The table lists maximum zone-centre phonon frequency without LO shift and minimum direct gap for 11 crystals that contain silicon, calculated with r2SCAN in VASP.

| crystal | structure | max. phonon at Γ, no LO shift (cm⁻¹) | minimum direct gap (eV) |
|---|---|---|---|
| HfSiC2 | R3m | 793.91 | 1.597 |
| Al2Si2O7 | Fd-3m | 996.79 | 5.161 |
| Si2SnPbO8 | Cmmm | 825.38 | 1.597 |
| SiGe | I-4m2 | 479.15 | 0.762 |
| Si5Ge | I-4m2 | 504.29 | 0.789 |
| HfSiO4 | F-43m | 1095.23 | 5.370 |
| Si5Ge3 | Cmm2 | 491.33 | 0.595 |
| TiSi3C4 | Amm2 | 827.71 | 1.994 |
| Si2Ge3Sn | Imm2 | 404.93 | 0.812 |
| Ca3SiO | Pm-3m | 363.65 | 0.190 |
| Si11Sn | P-4m2 | 503.93 | 0.498 |

The data show a tendency for a higher maximum zone-centre phonon frequency without LO shift to go with a larger minimum direct gap. The tendency does not hold for Si11Sn compared with Si2Ge3Sn. Although the maximum zone-centre phonon frequency without LO shift of Si11Sn is higher (503.93 cm⁻¹ against 404.93 cm⁻¹), its minimum direct gap, 0.498 eV, is smaller than the 0.812 eV of Si2Ge3Sn.

Of all entries, HfSiO4 has the largest minimum direct gap, 5.370 eV, and Ca3SiO the smallest, 0.190 eV. The 4 crystals that contain oxygen have a mean minimum direct gap of 3.079 eV. The others have a mean of 1.007 eV.